The values in this table come from r2SCAN calculations in VASP 6.6.1 and cover the density, lattice parameter a and band gap of 7 crystals of space group Pnnm that contain selenium. Unlike the other columns, the mean atomic mass requires no calculation beyond the formula.

| crystal | mean atomic mass (u) | density (g/cm³) | a (Å) | band gap (eV) |
|---|---|---|---|---|
| InSe | 96.90 | 5.8 | 4.843 | 1.2 |
| NiSe2 | 72.21 | 6.7 | 4.887 | 0.0 |
| PdSe2 | 88.12 | 7.0 | 5.102 | 0.0 |
| LaAuSe2 | 123.46 | 7.1 | 6.528 | 1.9 |
| FeSe2 | 71.26 | 7.2 | 4.782 | 0.8 |
| PtSe2 | 117.67 | 9.3 | 5.515 | 0.0 |
| OsSe2 | 116.06 | 10.4 | 4.893 | 0.5 |

In general, the mean atomic mass rises with the lattice parameter a, although not in every case. The tendency does not hold between NiSe2 and InSe: the lattice parameter a is 4.887 Å for NiSe2 and 4.843 Å for InSe, but the mean atomic mass is 72.21 u for NiSe2 and 96.90 u for InSe, so NiSe2 has the lower mean atomic mass. In the series NiSe2 4.887 Å, PdSe2 5.102 Å, PtSe2 5.515 Å, one element moves down its group from entry to entry, and the lattice parameter a increases every time.